The table lists the volume per atom and refractive index at 193 nm of 10 crystals that contain lead, as calculated with HSE06 in VASP 6.6.1.

| crystal | structure | volume per atom (Å³) | refractive index at 193 nm |
|---|---|---|---|
| PbTiO3 | P4mm | 13.5 | 2.74 |
| Ti2SnPbO6 | I4mm | 13.5 | 2.71 |
| ZrSnPb2O6 | P4/mmm | 13.9 | 2.47 |
| BaTi2PbO6 | P4mm | 12.7 | 2.28 |
| Ba3PbO4 | Amm2 | 20.5 | 2.01 |
| SiPb6O8 | F-43m | 20.3 | 1.86 |
| MgPbP2 | I-42d | 26.2 | 1.80 |
| MgPb2SeS2 | I4/mmm | 24.8 | 1.63 |
| Ge3PbTe4 | R3m | 30.4 | 1.03 |
| PbTe | NiAs type | 35.1 | 0.82 |

Of all crystals in the table, PbTe has the lowest refractive index at 193 nm (0.82) and PbTiO3 the highest (2.74). In general, the volume per atom is smaller where the refractive index at 193 nm is higher. An exception is found for PbTiO3 and BaTi2PbO6: the refractive index at 193 nm of PbTiO3 is higher (2.74 against 2.28), yet its volume per atom is larger (13.5 Å³ against 12.7 Å³). The 6 crystals that contain oxygen have a mean refractive index at 193 nm of 2.35, the others one of 1.32.